A table of point defects in crystals that contain phosphorus and their maximum gap near the Fermi level, change in volume per atom and distance to the site's neighbours

VASP was used to compute the maximum gap near the Fermi level, change in volume per atom and distance to the site's neighbours of 8 point defects in crystals that contain phosphorus with PBEsol. The table collects the results.

| crystal | crystal structure | defect | max. gap near the Fermi level (eV) | change in volume (%) | mean distance to neighbours (Å) |
|---|---|---|---|---|---|
| Mg6SbPN2 | P4/mmm | 10% O | 1.10 | 0.194 | 2.16 |
| Ga5InP6 | Pmm2 | Zn-doped, cell of 24 atoms | 1.13 | −0.344 | 2.34 |
| Al3Ga2AsP4 | R3m | Zn-doped, cell of 30 atoms | 1.28 | −0.404 | 2.35 |
| Al5Ga3P8 | P3m1 | S-doped, cell of 32 atoms | 1.16 | 0.061 | 2.43 |
| Al4SbAs2P | Pm | 25% Ge | 0.68 | 0.109 | 2.45 |
| Li2ZnCdP2 | R3m | Al-doped, +2% biaxial strain in the (0001) plane, cell of 24 atoms | 0.93 | 0.060 | 2.48 |
| Al4As3P | Amm2 | Sn-doped, cell of 32 atoms | 0.59 | 1.691 | 2.61 |
| Al6SbAs4P | C222 | 12.5% Te | 0.92 | 1.653 | 2.70 |

- At the top for distance to the site's neighbours stands Al6SbAs4P with 12.5% Te, with 2.70 Å. At the bottom stands Mg6SbPN2 with 10% O, with 2.16 Å.
- As a rule, the maximum gap near the Fermi level goes down as the distance to the site's neighbours goes up. It is a tendency, not a law.
- Zn-doped Al3Ga2AsP4 and Mg6SbPN2 with 10% O go against the trend. The distance to the site's neighbours is 2.35 Å for Zn-doped Al3Ga2AsP4 and 2.16 Å for Mg6SbPN2 with 10% O. But the maximum gap near the Fermi level is 1.28 eV for Zn-doped Al3Ga2AsP4 and 1.10 eV for Mg6SbPN2 with 10% O, so it is larger for Zn-doped Al3Ga2AsP4.
- S-doped Al5Ga3P8 and Al4SbAs2P with 25% Ge nearly match in distance to the site's neighbours (2.43 Å and 2.45 Å). Their maximum gap near the Fermi level values, 1.16 eV and 0.68 eV, are far apart.